**Substitution energy and change in volume per atom across a set of silver-doped crystals**

In the unnamed code, with r2SCAN, the substitution energy and change in volume per atom were calculated for 6 silver-doped crystals, and the table reports the results.

<table>
<tr><th>crystal</th><th>crystal structure</th><th>defect</th><th>substitution energy (eV)</th><th>change in volume (%)</th></tr>
<tr><td>WSi2</td><td>I4/mmm</td><td>Ag-doped, cell of 27 atoms</td><td>3.155</td><td>1.812</td></tr>
<tr><td>AlCuSiSe4</td><td>Ama2</td><td>Ag-doped, cell of 42 atoms</td><td>0.372</td><td>1.493</td></tr>
<tr><td>TiAlCu2</td><td>Heusler</td><td>Ag-doped, cell of 32 atoms</td><td>0.799</td><td>1.488</td></tr>
<tr><td>PtS</td><td>P4_2/m</td><td>Ag-doped, cell of 32 atoms</td><td>1.016</td><td>1.420</td></tr>
<tr><td>NiPdSi2</td><td>Pmn2_1</td><td>Ag-doped, cell of 32 atoms</td><td>2.317</td><td>0.787</td></tr>
<tr><td>CdS</td><td>wurtzite</td><td>Ag-doped, cell of 36 atoms</td><td>2.397</td><td>-0.479</td></tr>
</table>

Of all entries, Ag-doped WSi2 shows the largest change in volume per atom and Ag-doped CdS the smallest, with 1.812 % and -0.479 % respectively. No clear link between the substitution energy and the change in volume per atom appears among these crystals.

Here every defect is neutral, and atoms are exchanged with the pure elements when the energies are computed.